Computed values for films that contain germanium: ionisation energy, electron affinity and minimum direct gap

Calculations with HSE06@PBE in GPAW 26.7.0 gave the ionisation energy, electron affinity and minimum direct gap of 10 films that contain germanium. The table below shows the results. Structure relaxation was done earlier, with PBE.

```
crystal,crystal structure,film,ionisation energy (eV),electron affinity (eV),minimum direct gap (eV)
CaMgGe(110),half-Heusler,4.8 Å,3.458,2.52,1.01
SiGe3(10-10),P6_3mc,"13.9 Å, H-capped",4.697,3.47,1.22
SiGe(11-20),R3m,"13.9 Å, H-capped",4.818,3.42,1.39
GeSnO4(001),P2_1/c,9.9 Å,8.857,6.83,2.06
GeSnN2(010),Ima2,3.9 Å,5.473,3.62,2.13
MgGeN2(100),Pna2_1,13.9 Å,5.750,3.20,2.58
In2Ge2O7(110),C2/m,5.3 Å,8.808,5.59,3.33
GeO2(001),Pa-3,9.5 Å,8.862,5.22,3.64
SiGeO4(010),Cmmm,6.2 Å,9.351,5.28,4.07
Si3GeO8(010),Immm,9.1 Å,9.161,4.36,4.80
```

The table shows a tendency. The higher the ionisation energy, the larger the minimum direct gap, in most cases. GeSnO4(001) and MgGeN2(100) are an exception. GeSnO4(001) has the higher ionisation energy (8.857 eV against 5.750 eV). Yet its minimum direct gap is smaller, at 2.06 eV against 2.58 eV.

A similar ionisation energy does not mean a similar minimum direct gap. GeSnO4(001) and GeO2(001) have an ionisation energy of 8.857 eV and 8.862 eV, but a minimum direct gap of 2.06 eV and 3.64 eV. The ionisation energy ranges from 3.458 eV for CaMgGe(110) to 9.351 eV for SiGeO4(010). The 5 crystals that contain oxygen have a mean ionisation energy of 9.008 eV. The others have a mean of 4.839 eV.